## Crystals of the WC type: calculated volumes per atom

Using VASP at the LDA level, the volumes per atom were computed for 10 crystals of the WC type, and the table below reports them. The mean atomic mass listed here is derived from the formula, not computed by the workflow.

| crystal | volume per atom (Å³) | mean atomic mass (u) |
|---|---|---|
| LaBi | 19.39 | 173.94 |
| AgAu | 16.35 | 152.42 |
| AuPd | 15.42 | 151.69 |
| IrTc | 13.77 | 144.61 |
| ReTc | 14.11 | 141.61 |
| YTe | 27.62 | 108.25 |
| RhTc | 13.42 | 99.95 |
| SrCa | 43.58 | 63.85 |
| SrMg | 36.24 | 55.96 |
| TiS | 13.99 | 39.96 |

The values for mean atomic mass and volume per atom appear unrelated in this table. Of the crystals in the table, SrCa has the largest volume per atom, at 43.58 Å³, and RhTc the smallest volume per atom, at 13.42 Å³. LDA usually gives volumes slightly smaller than measured, and so densities slightly too high.